Computed elastic constant C33 and longitudinal speed of sound for a set of crystals that contain cadmium

This data set lists the elastic constant C33 and longitudinal speed of sound of 20 crystals that contain cadmium, all calculated with MACE-MPA-0 in MACE.

```
crystal,C33 (GPa),longitudinal speed of sound (km/s)
CdNiO2 (R-3m),305.2,6.20
ZrCdO3 (R3c),187.6,6.21
TiCdN2 (I-42d),172.8,6.06
CdCu5O6 (P3m1),152.0,4.79
Sc4ZnCdO8 (R3m),151.2,6.42
CdPbS2 (P4/mmm),104.4,3.65
Mg2Cd4Se3S3 (P-3m1),104.0,4.31
ZnCdSi2O6 (R3),91.0,5.90
CdSnS2 (P4/mmm),90.3,3.97
SrCd2P2 (P-3m1),85.4,4.33
HgCdSe2 (P4/mmm),82.0,3.16
Cd2Hg2SeS3 (P3m1),79.6,3.26
Ga2CdO4 (I-4),76.7,4.67
SrCd2As2 (P-3m1),70.2,3.77
HgCdTe2 (P4/mmm),68.8,2.82
CdSe (wurtzite),68.6,3.29
NaCdAgSiS4 (I-4),65.0,4.28
BeCdPb2As4 (I-42m),62.6,3.45
Cd4Hg2Te5S (P3m1),58.8,2.90
CdSnSb2 (I-42d),47.7,3.18
```

The longitudinal speed of sound is highest for Sc4ZnCdO8, with 6.42 km/s, and lowest for HgCdTe2, with 2.82 km/s. Across the table, crystals with a higher longitudinal speed of sound tend to have a higher elastic constant C33 as well, although the trend is not strict.

An example that runs the other way is Ga2CdO4, whose longitudinal speed of sound of 4.67 km/s is higher than the 3.65 km/s of CdPbS2, while its elastic constant C33, 76.7 GPa, is lower than the 104.4 GPa found for CdPbS2. In addition, the data set shows NaCdAgSiS4 with a higher longitudinal speed of sound than HgCdSe2 (4.28 km/s and 3.16 km/s, respectively), and NaCdAgSiS4 still ends up with a lower elastic constant C33, 65.0 GPa as opposed to 82.0 GPa. The 6 crystals that contain oxygen have a mean longitudinal speed of sound of 5.70 km/s, compared with 3.75 km/s for the rest. With longitudinal speeds of sound of 6.20 km/s and 6.21 km/s, CdNiO2 and ZrCdO3 are almost alike in this respect, yet their elastic constants C33 differ clearly, at 305.2 GPa and 187.6 GPa.